The following table contains calculated mean nearest-neighbour distance and band gap for 8 films that contain magnesium. All calculations used PBEsol and were run in the unnamed code.

| crystal | crystal structure | film | mean nearest-neighbour distance (Å) | band gap (eV) |
|---|---|---|---|---|
| MgF2(001) | rutile | 13.8 Å | 1.95 | 6.120 |
| Mg2ZnCdO4(11-20) | P3m1 | 8.3 Å | 1.95 | 1.484 |
| Mg3ClF5(110) | – | 10 Å, Cl at the surface | 2.02 | 2.751 |
| Mg3BrF5(110) | – | 10 Å, Br at the surface | 2.04 | 1.113 |
| LaMg4ScZn4(100) | – | 9 Å, Sc at the surface | 2.68 | 0.000 |
| LaYMg4Zn4(100) | – | 9 Å, Y at the surface | 2.70 | 0.000 |
| LaCeMg4Zn4(100) | – | 9 Å, Ce at the surface | 2.71 | 0.000 |
| LaMg2Zn2(100) | – | 9 Å, La at the surface | 2.72 | 0.000 |

- The mean band gap is 0.297 eV for the 5 crystals that contain zinc and 3.328 eV for those that do not.
- In most cases, a crystal whose band gap is larger has a mean nearest-neighbour distance that is smaller.
- A comparison of Mg3ClF5(110) and Mg2ZnCdO4(11-20) runs against this tendency. Mg3ClF5(110) has the larger band gap of the two (2.751 eV against 1.484 eV), while its mean nearest-neighbour distance (2.02 Å) is larger than that of Mg2ZnCdO4(11-20) (1.95 Å).